### Calculated mean nearest-neighbour distance and density of crystals of space group P4/mmm that contain arsenic

Using Quantum ESPRESSO 7.5 at the LDA level, I obtained the mean nearest-neighbour distance and density for 8 crystals of space group P4/mmm that contain arsenic, as tabulated below. The mean atomic mass is taken from the formula of each crystal and does not come from the computations.

| crystal | mean nearest-neighbour distance (Å) | density (g/cm³) | mean atomic mass (u) |
|---|---|---|---|
| CaMg2AsN | 2.3119 | 3.62 | 35.5 |
| Al2AsP | 2.5481 | 3.99 | 40.0 |
| SrCaAsBr | 2.9935 | 4.32 | 70.6 |
| Y2AsP | 2.8148 | 5.28 | 70.9 |
| HfTiAsC | 2.3685 | 8.85 | 78.3 |
| GaInAs2 | 2.7233 | 6.86 | 83.6 |
| La2AsP | 3.0021 | 5.89 | 95.9 |
| La2SbAs | 3.1207 | 6.48 | 118.6 |

Of all entries, HfTiAsC has the highest density (8.85 g/cm³) and CaMg2AsN the lowest (3.62 g/cm³). I observe a tendency for the density to increase along with the mean atomic mass, with some exceptions.

Compare La2AsP and HfTiAsC. The mean atomic mass of La2AsP is higher (95.9 u against 78.3 u), but its density is lower (5.89 g/cm³ against 8.85 g/cm³), contrary to the tendency. The lower density of La2AsP compared with HfTiAsC comes from its larger volume per atom, 27.06 Å³ against 14.69 Å³. Density equals the mean atomic mass over the volume per atom, so the extra room outweighs the heavier atoms of La2AsP.